The values in the table come from PET-OMat-S calculations in UPET 0.3.1 and give the change in volume per atom and distance to the site's neighbours of 8 point defects in crystals that contain manganese.

<table>
<tr><th>crystal</th><th>crystal structure</th><th>defect</th><th>change in volume (%)</th><th>mean distance to neighbours (Å)</th></tr>
<tr><td>Mn2Cd3Te5</td><td>R3m</td><td>As-doped, cell of 30 atoms</td><td>-2.4</td><td>2.5389</td></tr>
<tr><td>Ba2MnO3</td><td>C2/c</td><td>Cr-doped, cell of 24 atoms</td><td>-0.9</td><td>2.0646</td></tr>
<tr><td>NbMnSi</td><td>P-62m</td><td>11.1% Ga</td><td>0.9</td><td>2.5159</td></tr>
<tr><td>MnGa2S4</td><td>I-4</td><td>Sn-doped, cell of 35 atoms</td><td>1.4</td><td>2.4721</td></tr>
<tr><td>MnNi</td><td>CsCl type</td><td>Pt-doped, cell of 32 atoms</td><td>1.6</td><td>2.5894</td></tr>
<tr><td>Li2MgMnPd4</td><td>R-3m</td><td>6.25% In</td><td>1.8</td><td>2.8889</td></tr>
<tr><td>MnNiHO3</td><td>Cmc2_1</td><td>Au-doped, cell of 24 atoms</td><td>2.4</td><td>2.1860</td></tr>
<tr><td>MnAlO3</td><td>P-1</td><td>Sn-doped, cell of 30 atoms</td><td>2.5</td><td>2.0735</td></tr>
</table>

Li2MgMnPd4 with 6.25% In has the largest distance to the site's neighbours in the table, 2.8889 Å, and Cr-doped Ba2MnO3 has the smallest, 2.0646 Å. Across the table, the change in volume per atom gives no clear indication of the distance to the site's neighbours. For the crystals that contain oxygen, 3 in number, the mean distance to the site's neighbours is 2.1080 Å, while the remaining crystals average 2.6010 Å.